### Table of ionisation energy, electron affinity and minimum direct gap for films that contain silicon

The table lists the ionisation energy, electron affinity and minimum direct gap of 11 films that contain silicon, all calculated with LDA in GPAW. All calculations start from structures that had been relaxed with r2SCAN.

| crystal | crystal structure | film | ionisation energy (eV) | electron affinity (eV) | minimum direct gap (eV) |
|---|---|---|---|---|---|
| Mg2Si(111) | antifluorite | 7.3 Å | 3.61 | 2.934 | 1.219 |
| SiGe2(100) | C2/m | 5.9 Å, H-capped | 4.57 | 3.046 | 1.523 |
| Si4GeSn(11-20) | P3m1 | 6.1 Å, H-capped | 4.91 | 3.543 | 1.367 |
| Si4SnC(100) | Imm2 | 3.6 Å | 5.06 | 4.040 | 1.175 |
| TiSi3C4(11-20) | P3m1 | 6.3 Å | 5.15 | 4.097 | 1.056 |
| CdSiTeC(11-20) | R3m | 3.9 Å | 5.62 | 4.251 | 1.474 |
| MgSiO3(001) | C2/c | 9.8 Å | 6.47 | 3.360 | 3.256 |
| SnSiO4(010) | Cmmm | 12.9 Å | 7.46 | 5.979 | 1.491 |
| SiGeO4(010) | Cmmm | 12.3 Å | 7.97 | 5.680 | 2.287 |
| K2SiF6(110) | Fm-3m | 11.4 Å | 8.38 | 1.741 | 6.640 |
| SiO2(100) | P4_12_12 | 5.0 Å | 8.60 | 2.493 | 6.152 |

The largest minimum direct gap belongs to K2SiF6(110) (6.640 eV), the smallest minimum direct gap to TiSi3C4(11-20) (1.056 eV). The minimum direct gap and the ionisation energy tend to rise together: a larger minimum direct gap usually comes with a higher ionisation energy. Compare SiGe2(100) with TiSi3C4(11-20): a larger minimum direct gap for SiGe2(100) (1.523 eV against 1.056 eV) comes with a lower ionisation energy (4.57 eV against 5.15 eV). For the minimum direct gap, the mean is 1.235 eV over the 3 crystals that contain carbon and 2.992 eV over all others.